Calculations with PBE in CP2K 2026.2 gave the defect formation energy and density of states near the Fermi level listed here for 10 point defects in crystals that contain tungsten.

| crystal | crystal structure | defect | defect formation energy (eV) | DOS within 0.4 eV of the Fermi level (states/eV per atom) |
|---|---|---|---|---|
| NbWS4 | – | S vacancy (next to 2 Nb and 1 W), sheet, cell of 35 atoms | 2.69 | 0.39 |
| WSiGe | Pm | W vacancy (site 4 of 4), cell of 23 atoms | 1.68 | 0.17 |
| CrWMo2N4 | P-3m1 | N vacancy (next to 3 Cr and 3 Mo), cell of 31 atoms | 1.32 | 0.49 |
| NbW2Mo2 | I4mm | W vacancy (14-fold site), cell of 24 atoms | 3.34 | 0.63 |
| TaW2N3 | P-6m2 | Ta-on-W antisite, cell of 24 atoms | -2.37 | 0.42 |
| WTe2 | – | Te vacancy (site 1 of 2), sheet, cell of 35 atoms | 1.85 | 0.25 |
| WMoN2 | P3m1 | Mo vacancy (site 1 of 2), −2% biaxial strain in the (0001) plane, cell of 31 atoms | 0.30 | 0.34 |
| WP | Pnma | P vacancy, cell of 31 atoms | 3.10 | 0.52 |
| PtIrW2 | Pmm2 | Pt-on-W antisite (site 2 of 2), cell of 32 atoms | 0.49 | 0.60 |
| WGe2 | I4/mmm | Ge vacancy, cell of 26 atoms | 1.30 | 0.38 |

The density of states near the Fermi level and the defect formation energy did not appear to be related in any clear way here. Of all entries, the density of states near the Fermi level was highest for the W vacancy in NbW2Mo2 (0.63 states/eV per atom) and lowest for the W vacancy in WSiGe (0.17 states/eV per atom). Energies were computed for neutral defects, with the pure elements as the reference for exchanged atoms.